Calculated density and volume per atom of crystals of the CdI2 type

The table lists density and volume per atom for 12 crystals of the CdI2 type, calculated with PBE in VASP. Mean atomic masses come from the formulas, not from the calculations.

| crystal | mean atomic mass (u) | density (g/cm³) | volume per atom (Å³) |
|---|---|---|---|
| CdW2 | 160 | 15.19 | 17.5 |
| SrOs2 | 156 | 10.48 | 24.7 |
| Ir2O | 133 | 18.14 | 12.2 |
| IrRu2 | 131 | 15.51 | 14.1 |
| W2C | 127 | 16.59 | 12.7 |
| BaY2 | 105 | 4.51 | 38.6 |
| CuSb2 | 102 | 7.33 | 23.2 |
| Pr2B | 98 | 5.63 | 28.8 |
| In2C | 81 | 7.28 | 18.4 |
| Zr2B | 64 | 5.66 | 18.9 |
| Si2Sn | 58 | 4.71 | 20.6 |
| BaH2 | 46 | 3.02 | 25.5 |

BaY2 has the largest volume per atom in the table, 38.6 Å³, and Ir2O the smallest, 12.2 Å³. The volume per atom and the density tend to move in opposite directions: a larger volume per atom mostly comes with a lower density. The trend fails for SrOs2 against Zr2B. Volume per atom: 24.7 Å³ and 18.9 Å³. Density: 10.48 g/cm³ and 5.66 g/cm³. So SrOs2 has the larger volume per atom, yet its density is higher. The denser crystal is SrOs2, despite its larger volume per atom. Its mean atomic mass of 156 u, against 64 u for Zr2B, outweighs the extra volume.